## Crystals of space group I-42m that contain sulfur compared by lattice parameter a and elastic constant C13

Here we collect calculated lattice parameter a and elastic constant C13 for 9 crystals of space group I-42m that contain sulfur. The calculations used PBEsol and were run in VASP. The mean atomic mass is included for reference. It is fixed by the formula, not computed.

| crystal | a (Å) | mean atomic mass (u) | C13 (GPa) |
|---|---|---|---|
| Al4CSN2 | 4.6929 | 22.5 | 118.8 |
| Be2AlCuS4 | 5.0217 | 29.6 | 74.0 |
| Be2InCuS4 | 5.1136 | 40.6 | 70.1 |
| BeAg2GeS4 | 5.0512 | 53.2 | 64.2 |
| Cu2ZnSnS4 | 5.3743 | 54.9 | 66.7 |
| BeAg2SnS4 | 5.2367 | 59.0 | 61.1 |
| AlCd2AgS4 | 5.7363 | 61.0 | 59.4 |
| ZnAg2SnS4 | 5.4733 | 66.0 | 59.6 |
| BeAg2PbS4 | 5.4102 | 70.0 | 61.1 |

Of all the crystals listed, Al4CSN2 has the highest elastic constant C13, at 118.8 GPa. The lowest value belongs to AlCd2AgS4, at 59.4 GPa. Crystals with a larger lattice parameter a mostly have a lower elastic constant C13, though this is a tendency and not a strict rule. The trend does not hold for Be2InCuS4 and BeAg2GeS4. The lattice parameter a is 5.1136 Å for Be2InCuS4 and 5.0512 Å for BeAg2GeS4, while the elastic constant C13 is 70.1 GPa and 64.2 GPa respectively, so the elastic constant C13 of Be2InCuS4 is higher. The 5 crystals that contain silver have a mean elastic constant C13 of 61.1 GPa, compared with 82.4 GPa for the others.